**Exercise on sheets that contain antimony: layer spacing, work function, density of states near the Fermi level and mean nearest-neighbour distance**

Using VASP at the rev-vdW-DF2 level, we computed the layer spacing, work function, density of states near the Fermi level and mean nearest-neighbour distance of 6 sheets that contain antimony. The table collects these results.

```
crystal,form,layer spacing (Å),work function (eV),DOS within 0.2 eV of the Fermi level (states/eV per atom),mean nearest-neighbour distance (Å)
FeBiSbTe4,2 layers,13.5876,4.599,0.75,2.9306
CoSb2Te4,2 layers,13.4395,4.217,0.49,2.8409
AlSb,2 layers,9.5566,4.350,0.50,2.8210
ZnGeSb2,3 layers,5.5024,4.584,0.36,2.7961
GaSb,"turned 180°, Sb over Sb",9.5720,4.519,0.41,2.7940
Ni2SbTe2,3 layers,7.8753,4.891,0.52,2.5790
```

In most cases, the crystal with the larger mean nearest-neighbour distance also has the larger layer spacing. The tendency does not hold for AlSb and GaSb. The mean nearest-neighbour distance of AlSb is larger, 2.8210 Å against 2.7940 Å, but its layer spacing, 9.5566 Å, is smaller than that of GaSb, 9.5720 Å. ZnGeSb2 (2.7961 Å) and GaSb (2.7940 Å) are close in mean nearest-neighbour distance, yet they stand well apart in layer spacing, at 5.5024 Å and 9.5720 Å.